## Crystals of space group P-4m2, calculated minimum optical phonon frequency and lattice parameter c

For 7 crystals of space group P-4m2, the table lists minimum optical phonon frequency and lattice parameter c as calculated at the rVV10 level in the unnamed plane-wave code.

| crystal | min. optical phonon at Γ (cm⁻¹) | c (Å) |
|---|---|---|
| ZnCoSe2 | 68.1 | 5.4382 |
| Pb2SO | -123.0 | 4.1945 |
| Pb2TeO | -173.8 | 4.2361 |
| Pb2SeO | -152.7 | 4.1544 |
| CdCoSe2 | 44.3 | 5.1703 |
| CoCuSe2 | 96.2 | 5.4002 |
| SiGe3 | 83.5 | 5.6990 |

I see a general tendency for minimum optical phonon frequency and lattice parameter c to increase together. Pb2SO and Pb2TeO go against this: Pb2SO has the higher minimum optical phonon frequency of the two (-123.0 cm⁻¹ against -173.8 cm⁻¹), yet its lattice parameter c is smaller (4.1945 Å against 4.2361 Å). I find the largest value of minimum optical phonon frequency for CoCuSe2, 96.2 cm⁻¹, and the smallest for Pb2TeO, -173.8 cm⁻¹.

Where the table gives a negative phonon frequency, the frequency is imaginary. In that case I regard the structure as unstable in this form.